### Worked example: bulk modulus, mean nearest-neighbour distance and band gap of crystals that contain gallium

Below you will find 7 crystals that contain gallium, together with their bulk modulus, mean nearest-neighbour distance and band gap. These numbers were calculated using GPAW 26.7.0 and RPBE+D3.

```
crystal    structure  bulk modulus (GPa)  mean nearest-neighbour distance (Å)  band gap (eV)
GaAs        wurtzite               66.25                                 2.48          0.356
GaAs     zinc blende               66.11                                 2.49          0.361
GaP      zinc blende               81.55                                 2.39          1.682
GaSb     zinc blende               48.12                                 2.68          0.000
GaN      zinc blende              180.26                                 1.99          1.497
Li2LaGa      Heusler               35.57                                 3.01          0.000
GaP        rock salt               92.25                                 2.58          0.000
```

The bulk modulus ranges from 35.57 GPa for Li2LaGa up to 180.26 GPa for GaN. As a rule, crystals with a higher bulk modulus have a smaller mean nearest-neighbour distance, though there are exceptions. Not every pair follows this. The mean nearest-neighbour distance of GaP (rock salt) (2.58 Å) is larger than that of GaAs (wurtzite) (2.48 Å), even though GaP (rock salt) has a higher bulk modulus, 92.25 GPa against 66.25 GPa.